## Computed distance to the site's neighbours and change in volume per atom for selected point defects in crystals that contain nickel

Using the unnamed code with PBEsol, the distance to the site's neighbours and change in volume per atom were calculated for each of 6 point defects in crystals that contain nickel, and the table records the results.

| crystal | crystal structure | defect | mean distance to neighbours (Å) | change in volume (%) |
|---|---|---|---|---|
| Zn6Ni5Au | Pmmm | Co-doped, cell of 24 atoms | 2.55 | −0.126 |
| Cd3Ni3S4 | Pm | 12.5% P | 2.10 | 0.353 |
| Ni6Pt | R-3m | 16.7% Pd | 2.60 | 5.442 |
| NiCu | P4/mmm | Zn-doped, cell of 32 atoms | 2.49 | 0.420 |
| NiSi | P2_13 | 12.5% Sn | 2.56 | 5.701 |
| Ti3Ni13 | P-6m2 | 11.1% V | 2.48 | −0.456 |

The largest distance to the site's neighbours in the table belonged to Ni6Pt with 16.7% Pd, at 2.60 Å, while Cd3Ni3S4 with 12.5% P had the smallest distance to the site's neighbours, at 2.10 Å. The table showed a tendency for the distance to the site's neighbours to be larger in crystals whose change in volume per atom was larger. Comparing Cd3Ni3S4 with 12.5% P with Co-doped Zn6Ni5Au gave a counterexample. The change in volume per atom of Cd3Ni3S4 with 12.5% P, 0.353 %, was larger than that of Co-doped Zn6Ni5Au, −0.126 %, whereas its distance to the site's neighbours, 2.10 Å, was smaller than the 2.55 Å found for Co-doped Zn6Ni5Au.